# Calculated formation energy and minimum direct gap of crystals that contain oxygen

Below are the formation energy and minimum direct gap of 19 crystals that contain oxygen. These were computed, not measured. We used LDA as run in Quantum ESPRESSO. The mean atomic mass in the table followed directly from each formula.

```
crystal    structure  formation energy (eV/atom)  minimum direct gap (eV)  mean atomic mass (u)
ZnAl2O4       spinel                      -2.995                      4.2                  26.2
SiGeO4        Pmn2_1                      -2.572                      3.2                  27.5
Li4WO4        I4/mmm                      -2.133                      0.6                  30.6
LiLaTi2O6       Pmm2                      -3.434                      2.1                  33.8
ZrTiO4         I-4m2                      -3.578                      2.6                  33.8
ZrGeO4          Pmmn                      -2.693                      1.3                  38.0
MgGaInO4         R3m                      -2.343                      2.4                  39.0
Li2NbBiO6        R-3                      -2.169                      1.8                  41.2
ScInO3          P3m1                      -2.812                      2.4                  41.6
Ta2VSbO10         Pm                      -2.600                      1.3                  49.6
HfGeO4         I-4m2                      -2.857                      3.6                  52.5
LaSbO4        Cmc2_1                      -2.657                      2.6                  54.1
Cu4WO4        I4/mmm                      -0.945                      0.3                  55.8
TaInO4         P-4m2                      -2.615                      3.1                  60.0
HfSnO4          Cmmm                      -2.952                      2.4                  60.2
BaZr2PbO6         Pm                      -3.217                      3.5                  62.3
KTlO2           R-3m                      -1.344                      1.2                  68.9
CaPt3PbO8        R3m                      -1.349                      0.7                  73.9
SrAu2O4       I4_1/a                      -1.414                      1.7                  77.9
```

The minimum direct gap ranged from 0.3 eV for Cu4WO4 to 4.2 eV for ZnAl2O4. We saw a tendency in the table. Where the formation energy was higher, the minimum direct gap was mostly smaller. An exception appeared with SiGeO4. Its formation energy of -2.572 eV/atom exceeded the -3.434 eV/atom of LiLaTi2O6. Its minimum direct gap of 3.2 eV was nonetheless larger than that of LiLaTi2O6, which was 2.1 eV. A similar formation energy did not mean a similar minimum direct gap. SiGeO4 and Ta2VSbO10 had formation energy values of -2.572 eV/atom and -2.600 eV/atom, but minimum direct gap values of 3.2 eV and 1.3 eV.